The data cover 7 crystals of space group Amm2. Their maximum instantaneous d-shell moment and maximum lasting d-shell moment were computed in w2dynamics at the PBEsol+DMFT level. Before these calculations, all structures were relaxed with r2SCAN. The calculations assume a paramagnet at 600 K. No calculation was needed for the mean atomic mass. The formula determines it.

```
crystal      mean atomic mass (u)  max. instantaneous moment of a d shell (μB)  max. lasting moment of a d shell (μB)
Ti2Pd3MoGe3                 80.98                                        1.843                                    0.3
Zr2HfTiN2                   72.80                                        1.503                                    0.1
Nb2WCN2                     68.28                                        1.601                                    0.0
Mn3Al2Re                    67.50                                        2.123                                    0.6
VWBC                        64.40                                        1.766                                    0.2
TaVB2                       63.38                                        1.752                                    0.0
V3CN2                       32.14                                        1.691                                    0.1
```

A larger maximum instantaneous d-shell moment tends to go with a larger maximum lasting d-shell moment. The rule does not hold for every pair. TaVB2 and Zr2HfTiN2 form an exception. The maximum instantaneous d-shell moment of TaVB2 is 1.752 μB, against 1.503 μB for Zr2HfTiN2. The maximum lasting d-shell moment of TaVB2 is 0.0 μB, which is smaller than the 0.1 μB of Zr2HfTiN2. The 3 crystals that contain nitrogen have a mean maximum lasting d-shell moment of 0.1 μB. The other crystals have a mean of 0.3 μB.